### Crystals that contain germanium compared by elastic constant C11, mean nearest-neighbour distance and Poisson's ratio

Each row is one of 9 crystals that contain germanium, with its calculated elastic constant C11, mean nearest-neighbour distance and Poisson's ratio. The method was rVV10, and the program was the unnamed code.

```
crystal	C11 (GPa)	mean nearest-neighbour distance (Å)	Poisson's ratio
InGe2BiS5 (P3m1)	78	2.650	0.34
CdGe2Cl6 (P-3m1)	50	2.706	0.30
CdGe2Br6 (P-3m1)	45	2.851	0.30
CdGe2I6 (P-3m1)	40	3.051	0.30
Cu2GeCl6 (R-3)	52	2.262	0.30
InGeTe3 (P-31m)	64	2.691	0.29
Cr2SiGeTe6 (R3)	92	2.597	0.27
GeSb2S4 (R3m)	91	2.689	0.26
GeSe (R3m)	92	2.692	0.25
```

The highest Poisson's ratio belongs to InGe2BiS5 (0.34), and the lowest Poisson's ratio to GeSe (0.25). Sort the rows by Poisson's ratio, and the elastic constant C11 mostly falls. Compare InGe2BiS5 with CdGe2Cl6. The Poisson's ratio is 0.34 for InGe2BiS5 and 0.30 for CdGe2Cl6. The elastic constant C11 is 78 GPa and 50 GPa. So InGe2BiS5 has the higher Poisson's ratio and yet the higher elastic constant C11.